## Calculated band gaps of crystals of space group C2/m

Listed below are 10 crystals of space group C2/m together with their band gaps, as calculated in VASP at the r2SCAN level. The geometries used here come from an earlier relaxation with PBEsol. We include the mean atomic mass for comparison, but it is derived from the formula rather than from the calculations.

| crystal | band gap (eV) | mean atomic mass (u) |
|---|---|---|
| Ti3SiSe8 | 0.000 | 67 |
| Si5Pb | 0.165 | 58 |
| NaCrO2 | 2.620 | 27 |
| Hf2Ti3N5 | 0.000 | 57 |
| Al2O3 | 5.468 | 20 |
| Y2SiGeO7 | 5.138 | 36 |
| YAl2Cu3O6 | 2.349 | 36 |
| Sr3Ir2O7 | 0.000 | 63 |
| Fe2P2O7 | 0.409 | 26 |
| MgCd2 | 0.000 | 83 |

There is a tendency, rather than a strict rule, for a higher mean atomic mass to accompany a smaller band gap. The trend does not hold for Y2SiGeO7 and Fe2P2O7. Although the mean atomic mass of Y2SiGeO7 is higher (36 u against 26 u), its band gap of 5.138 eV is larger than the 0.409 eV of Fe2P2O7. The mean band gap is 2.664 eV among the 6 crystals that contain oxygen and 0.041 eV among those that do not.